We calculate the density and mean nearest-neighbour distance of 14 crystals of space group P2/m with r2SCAN in the unnamed code and collect the values in the table below. Unlike the other columns, the mean atomic mass follows directly from the formula.

```
crystal     density (g/cm³)  mean nearest-neighbour distance (Å)  mean atomic mass (u)
CuAuPd               13.714                                 2.60                 122.3
Nb2O5                 4.565                                 1.93                  38.0
Sc4Ga3InN8            5.801                                 2.12                  38.5
Ge3C                  5.438                                 2.02                  57.5
AlInCu2O4             5.888                                 1.89                  41.6
Pb2SeS                7.780                                 3.02                 131.4
ZrHfMo2N4             9.765                                 2.22                  64.7
Ca3Mg3N4              2.612                                 2.13                  24.9
W3Mo                 16.961                                 2.74                 161.9
Hf3NbO8               8.435                                 2.06                  63.0
VMoC                  7.553                                 2.06                  53.0
MgNbMo2               7.649                                 2.71                  77.3
Ca3ZnCu2O6            4.793                                 2.06                  34.1
WMoN                 13.546                                 2.15                  97.9
```

W3Mo has the highest density in the table, 16.961 g/cm³, and Ca3Mg3N4 the lowest, 2.612 g/cm³. Crystals with a higher density mostly have a higher mean atomic mass as well. AlInCu2O4 breaks the pattern relative to Ge3C. Its density is higher (5.888 g/cm³ against 5.438 g/cm³), and still its mean atomic mass is lower (41.6 u against 57.5 u). Although the atoms of Ge3C are heavier, Ge3C is the less dense crystal because they take up more room: 17.6 Å³ per atom against 11.7 Å³ for AlInCu2O4. Density is mean atomic mass divided by volume per atom, so the larger volume outweighs the extra mass. We split the table: the 5 crystals that contain molybdenum average 11.095 g/cm³ in density, the others 6.558 g/cm³.